# Exercise: volume per atom and maximum zone-centre phonon frequency without LO shift for crystals that contain scandium

This exercise uses 7 crystals that contain scandium. Their volume per atom and maximum zone-centre phonon frequency without LO shift come from calculations with MACE-MPA-0 in MACE 0.3.16.

```
crystal              volume per atom (Å³)  max. phonon at Γ, no LO shift (cm⁻¹)
ScSb (rock salt)                   25.563                                 195.8
Sc12MnCoTe4 (P-62m)                22.002                                 231.4
ScTaV2Re2 (Imm2)                   16.258                                 265.2
LaYScBiO6 (Pm)                     15.815                                 582.9
Sc4In2BN7 (Imm2)                   11.586                                 622.2
YSc3Al2O9 (P3m1)                   10.958                                 629.1
Sc2CuPbO6 (P-6m2)                  12.835                                 629.2
```

Sort the crystals by maximum zone-centre phonon frequency without LO shift. The volume per atom then mostly falls. So a higher maximum zone-centre phonon frequency without LO shift tends to mean a smaller volume per atom. The trend fails for Sc2CuPbO6 and Sc4In2BN7. Their maximum zone-centre phonon frequency without LO shift values are 629.2 cm⁻¹ and 622.2 cm⁻¹. Their volume per atom values are 12.835 Å³ and 11.586 Å³. The volume per atom of Sc2CuPbO6 is larger, although its maximum zone-centre phonon frequency without LO shift is higher. Split the table in two. The 3 crystals that contain oxygen have a mean volume per atom of 13.203 Å³. The rest have 18.852 Å³. ScSb has the largest volume per atom in the table, 25.563 Å³. The smallest volume per atom belongs to YSc3Al2O9, with 10.958 Å³.